Table of minimum direct gap and mean nearest-neighbour distance for crystals of three elements

This table holds calculated minimum direct gap and mean nearest-neighbour distance for 14 crystals of three elements. The method was PBE, run in VASP.

| crystal | structure | minimum direct gap (eV) | mean nearest-neighbour distance (Å) |
|---|---|---|---|
| Pb6Se5S | C2/m | 0.446 | 3.06 |
| Pb3SeS2 | I4/mmm | 0.438 | 3.00 |
| Cs4Cu6Te5 | P31m | 1.981 | 2.83 |
| Sn5Se2S3 | Imm2 | 0.381 | 2.82 |
| ZnCd2Se3 | P3m1 | 0.538 | 2.58 |
| Mg2PBr | R3m | 0.439 | 2.51 |
| BaPdF4 | I4/mcm | 1.337 | 2.12 |
| CaTiO3 | I4/mcm | 2.256 | 2.06 |
| LiAuO2 | C2/c | 1.377 | 2.00 |
| Mg3Zn5O8 | Pm | 1.534 | 1.97 |
| NbGaO4 | Pmc2_1 | 2.589 | 1.94 |
| ScAl3O6 | Cm | 4.323 | 1.88 |
| ScPO4 | I-4 | 5.176 | 1.61 |
| AlPO4 | C222_1 | 5.472 | 1.57 |

- The minimum direct gap ranges from 0.381 eV for Sn5Se2S3 to 5.472 eV for AlPO4.
- In most pairs of crystals, the one with the larger mean nearest-neighbour distance has the smaller minimum direct gap.
- Pb6Se5S is an exception. Its mean nearest-neighbour distance is larger than that of Sn5Se2S3, 3.06 Å against 2.82 Å. Yet its minimum direct gap is larger, 0.446 eV against 0.381 eV.
- Of the crystals listed, 7 contain oxygen. Their minimum direct gap averages 3.247 eV, against 0.794 eV for the others.